Listed below are 16 crystals that contain zirconium with their mean nearest-neighbour distance and minimum direct gap. All values were calculated with rVV10, using VASP 6.6.1.

| crystal | structure | mean nearest-neighbour distance (Å) | minimum direct gap (eV) |
|---|---|---|---|
| ZrSn3Se8 | P-3m1 | 2.77 | 0.7 |
| ZrSeS | P3m1 | 2.63 | 1.2 |
| ZrSnSeS3 | P3m1 | 2.63 | 1.1 |
| ZrSeS | Cm | 2.63 | 0.7 |
| Zr3Se2S4 | P-3m1 | 2.62 | 1.0 |
| ZrSn3S8 | P-3m1 | 2.61 | 1.4 |
| ZrS2 | P6_3mc | 2.59 | 1.4 |
| ZrPtS4 | C2/m | 2.49 | 0.7 |
| ZrGeN2 | R-3m | 2.32 | 1.2 |
| ZrHfN2F2 | P-4m2 | 2.25 | 3.5 |
| ZrSnPb2O6 | P4mm | 2.17 | 2.4 |
| PbZrO3 | P4mm | 2.16 | 2.5 |
| ZrHfPb2O6 | P4mm | 2.16 | 2.3 |
| MgZrO3 | I4/mcm | 2.13 | 1.8 |
| ZrHfO4 | Pc | 2.08 | 4.2 |
| ZrTiPb2O6 | P4mm | 2.07 | 2.8 |

As a rule, though with exceptions, a crystal with a larger mean nearest-neighbour distance here has a smaller minimum direct gap. ZrSeS (P3m1) goes against this. Its mean nearest-neighbour distance is larger than that of ZrPtS4 (2.63 Å against 2.49 Å), yet its minimum direct gap is larger (1.2 eV against 0.7 eV).